## The formation energy and volume per atom of crystals of space group Pmmn that contain nickel

Calculations with PBE in VASP 6.6.1 give the formation energy and volume per atom of the 10 crystals of space group Pmmn that contain nickel listed below. The mean atomic mass in the table follows from the formula alone and needs no calculation.

```
crystal     mean atomic mass (u)  formation energy (eV/atom)  volume per atom (Å³)
TmNi8P5                       57                      −0.632                  12.4
Ti3Ga6Ni2                     62                      −0.432                  14.8
Zr3Mn2Ni6                     67                      −0.315                  14.1
DyNi8Ge5                      71                      −0.394                  13.9
CsNi3Sn3                      95                       0.049                  21.1
HfNiGe2                       96                      −0.293                  15.9
LaMn2In6Ni                   100                      −0.142                  21.6
LaIn6Co2Ni                   100                      −0.203                  20.6
K6NiBi5                      112                      −0.284                  41.4
NiIr                         125                      −0.003                  12.8
```

Of all entries, CsNi3Sn3 shows the highest formation energy and TmNi8P5 the lowest formation energy. The mean atomic mass and the formation energy tend to rise together: a higher mean atomic mass usually comes with a higher formation energy. K6NiBi5 and CsNi3Sn3 go against the tendency. With 112 u against 95 u, the mean atomic mass of K6NiBi5 is higher, while its formation energy, −0.284 eV/atom, is lower than that of CsNi3Sn3, 0.049 eV/atom. For CsNi3Sn3 and HfNiGe2, the mean atomic masses almost match at 95 u and 96 u, yet the formation energies are clearly apart, 0.049 eV/atom against −0.293 eV/atom.